This table reports calculated work function and mean nearest-neighbour distance for 6 films that contain indium. All values come from vdW-DF-cx calculations performed in SIESTA.

```
crystal          crystal structure                    film  work function (eV)  mean nearest-neighbour distance (Å)
In2Hg(100)                       –  9 Å, Hg at the surface               3.648                               3.1072
Zn2In10Hg3(100)                  –  9 Å, Zn at the surface               3.725                               3.0373
In10Ag2Hg3(100)                  –  9 Å, Ag at the surface               3.781                               3.0262
In10Au2Hg3(100)                  –  9 Å, Au at the surface               3.985                               2.9892
InCuO2(11-20)                  R3m                   5.2 Å               4.569                               1.9656
GaInTe2(11-20)                R-3m                   8.5 Å               4.631                               2.8400
```

An inverse relation between work function and mean nearest-neighbour distance is apparent. Crystals whose work function is larger generally have a smaller mean nearest-neighbour distance, though not in every case. GaInTe2(11-20) and InCuO2(11-20) go against this tendency. GaInTe2(11-20) has the larger work function of the two (4.631 eV against 4.569 eV). Yet its mean nearest-neighbour distance is larger: 2.8400 Å against 1.9656 Å.